### Computed change in volume per atom and distance to the site's neighbours for point defects in crystals that contain carbon

Calculated values of change in volume per atom and distance to the site's neighbours for 15 point defects in crystals that contain carbon are collected in the table. All calculations used LDA and were run in CP2K.

| crystal | crystal structure | defect | change in volume (%) | mean distance to neighbours (Å) |
|---|---|---|---|---|
| Cr2AlC | P6_3/mmc | 25% Ni | -0.2 | 1.95 |
| Y2C3N6 | C2/m | 8.33% As | 22.0 | 1.77 |
| TiCrC2 | R-3m | Mo-doped, cell of 28 atoms | 2.0 | 2.09 |
| Si3GeSnC3 | P3m1 | In-doped, cell of 32 atoms | 0.2 | 2.63 |
| C | R-3m | 3.12% B | 1.3 | 1.48 |
| Al2CS | R3m | 14.3% P | 0.3 | 1.78 |
| Al4C3 | R-3m | Pb-doped, cell of 28 atoms | 4.6 | 2.12 |
| Si7C | P-43m | Ge-doped, cell of 32 atoms | 0.5 | 2.10 |
| Si3Ge2C | P3m1 | Sn-doped, cell of 24 atoms | 2.3 | 2.44 |
| Si3Ge3Sn2C2 | R3m | Ga-doped, cell of 30 atoms | -2.0 | 1.97 |
| Si2Ge5C | P3m1 | 20% In | 4.6 | 2.17 |
| SiC | P6_3mc | 6.25% N | -0.5 | 1.90 |
| Si6Ge5C | Cm | 6.67% P | -1.1 | 2.29 |
| Zr2Al4C5 | R-3m | 25% Cd | 6.2 | 2.31 |
| Ge5C3 | P-43m | 16.7% N | 0.3 | 2.06 |

The change in volume per atom and the distance to the site's neighbours show no clear relation in this table. The distance to the site's neighbours ranges from 1.48 Å for C with 3.12% B to 2.63 Å for In-doped Si3GeSnC3. Averaged over the 6 crystals that contain germanium, the distance to the site's neighbours is 2.26 Å, against 1.94 Å for the rest.